For 7 crystals that contain lanthanum, the longitudinal speed of sound and Young's modulus were calculated with LDA using GPAW. The results are collected in the following table.

```
crystal              longitudinal speed of sound (km/s)  Young's modulus (GPa)
LaSc3P4 (Pm-3m)                                   6.436                 144.42
LaScAlBiO6 (R3)                                   6.102                 216.35
KLaO2 (R-3m)                                      5.186                 105.12
LaNi2 (cubic Laves)                               4.386                 100.94
LaCu2 (P6/mmm)                                    3.792                  56.74
LaZn (CsCl type)                                  3.659                  69.95
LaPd2Pb (P4/mmm)                                  3.420                  57.06
```

A higher Young's modulus mostly goes together with a higher longitudinal speed of sound in this table. The tendency does not hold for LaScAlBiO6 and LaSc3P4: with 216.35 GPa the Young's modulus of LaScAlBiO6 is higher than the 144.42 GPa of LaSc3P4, while the longitudinal speed of sound of LaScAlBiO6, 6.102 km/s, is lower than that of LaSc3P4, 6.436 km/s.